### Crystals of space group Amm2, calculated band gap, density, mean nearest-neighbour distance and longitudinal speed of sound

Below are the band gap, density, mean nearest-neighbour distance and longitudinal speed of sound of 8 crystals of space group Amm2. The values come from PBE calculations done in the unnamed plane-wave code, not from measurement.

```
crystal     band gap (eV)  density (g/cm³)  mean nearest-neighbour distance (Å)  longitudinal speed of sound (km/s)
MgZnCd2S4           1.769              3.7                               2.4357                                 4.5
Zn3CdSeS3           1.013              4.5                               2.4134                                 4.6
CdCu3SeS3           0.000              4.9                               2.3264                                 4.2
Ti2Pb2SO5           1.702              6.5                               2.0499                                 3.7
MgZnSn4O10          1.286              5.5                               2.0366                                 6.1
MgZr4ZnO10          4.270              4.6                               2.0344                                 6.8
MgZnGe4O10          1.656              5.0                               1.8858                                 7.1
MgZnSi4O10          3.659              3.8                               1.7466                                 8.6
```

- The longitudinal speed of sound ranges from 3.7 km/s for Ti2Pb2SO5 to 8.6 km/s for MgZnSi4O10.
- In most cases, the crystal with the larger mean nearest-neighbour distance has the lower longitudinal speed of sound.
- Against the tendency, the longitudinal speed of sound of MgZnCd2S4 is higher than that of Ti2Pb2SO5 (4.5 km/s against 3.7 km/s), even though MgZnCd2S4 has the larger mean nearest-neighbour distance (2.4357 Å against 2.0499 Å).